Computed formation energy and volume per atom for crystals that contain barium

The 15 crystals that contain barium in the table below were treated with MACE-MPA-0+D3(BJ) in MACE, and their calculated formation energy and volume per atom are listed.

```
crystal        structure  formation energy (eV/atom)  volume per atom (Å³)
Ba2CaTi3O9          Amm2                     -3.3124                12.565
BaCaTi2O6           Imm2                     -3.3105                12.210
BaSr2Sn3O9        P4/mmm                     -2.4674                13.864
Ba2InSbO6         P4/mmm                     -2.3352                14.717
Ba2ZrSnO6         P4/mmm                     -2.9717                14.783
BaSrHf2O6          I-42m                     -3.6247                14.183
BaAl2B2O7            R32                     -3.0123                15.066
BaTiO3              Amm2                     -3.3203                13.092
Ba2CaB2O6           R-3m                     -3.0640                14.058
BaCe2SnO6             R3                     -2.9902                17.108
Ba4ZrHfTi2O12       Amm2                     -3.4233                14.055
BaSrTi2O6          Fm-3m                     -3.3454                12.459
Ba2ScTaO6         P4/mmm                     -3.3946                14.153
BaSrZrTiO6         F-43m                     -3.3958                13.594
BaSrZr2O6           Cmmm                     -3.4566                14.724
```

Within this set, the formation energy does not vary with the volume per atom in any systematic way. Separating the table into the 6 crystals that contain titanium and the others gives mean volumes per atom of 12.996 Å³ and 14.740 Å³ respectively. Values of the volume per atom range from 12.210 Å³ for BaCaTi2O6 to 17.108 Å³ for BaCe2SnO6.